### Transverse speed of sound, band gap, Poisson's ratio and shear modulus in crystals that contain zirconium

For 8 crystals that contain zirconium, the table gives the transverse speed of sound, band gap, Poisson's ratio and shear modulus as calculated with RPBE in SIESTA.

\begin{tabular}{lrrrrr}
\hline
crystal & structure & transverse speed of sound (km/s) & band gap (eV) & Poisson's ratio & shear modulus (GPa) \\
\hline
SrZrO3 & cubic perovskite & 4.17 & 3.21 & 0.24 & 87.7 \\
ZrGeO3 & cubic perovskite & 3.79 & 1.33 & 0.30 & 70.4 \\
ZrSnO3 & cubic perovskite & 3.52 & 1.82 & 0.29 & 71.8 \\
Zr4Co4Sb3As & P-43m & 3.16 & 1.05 & 0.26 & 76.3 \\
ZrO2 & I4\_1/amd & 2.89 & 3.77 & 0.39 & 38.2 \\
ZrW2Mo & P2/m & 2.40 & 0.00 & 0.34 & 75.9 \\
ZrW & Cmmm & 2.00 & 0.00 & 0.37 & 48.2 \\
ZrTa & Cmmm & 1.72 & 0.00 & 0.39 & 32.4 \\
\hline
\end{tabular}

SrZrO3 has the highest shear modulus in the table, 87.7 GPa, and ZrTa has the lowest shear modulus, 32.4 GPa. Crystals with a higher Poisson's ratio mostly have a lower shear modulus. ZrW2Mo and ZrGeO3 break the tendency. The Poisson's ratio is higher for ZrW2Mo (0.34, against 0.30), while the shear modulus is higher for ZrW2Mo (75.9 GPa, against 70.4 GPa). RPBE usually gives band gaps that are smaller than the measured values.